Table of Young's modulus, Grüneisen parameter and lattice parameter a for crystals with the cubic Laves structure

Here are 12 crystals with the cubic Laves structure with their Young's modulus, Grüneisen parameter and lattice parameter a, calculated with PET-OMAD-S using UPET.

```
crystal  Young's modulus (GPa)  Grüneisen parameter at 300 K  a (Å)
MgCu2                      115                          1.70   6.93
ScNi2                      181                          1.86   6.81
YRh2                       180                          1.96   7.44
LaNi2                       78                          2.10   7.23
Cu2Au                      117                          2.94   6.80
SrAl2                       86                          1.70   8.19
LaPt2                      149                          2.43   7.78
SrPd2                       93                          1.59   7.78
HfW2                       216                          1.29   7.55
RbBi2                       33                          2.04   9.52
SrRh2                      118                          2.08   7.61
ZrMo2                      110                          1.10   7.53
```

Looking at Grüneisen parameter, Cu2Au comes out highest at 2.94 and ZrMo2 lowest at 1.10. For these crystals, the Grüneisen parameter does not follow the lattice parameter a in any obvious way.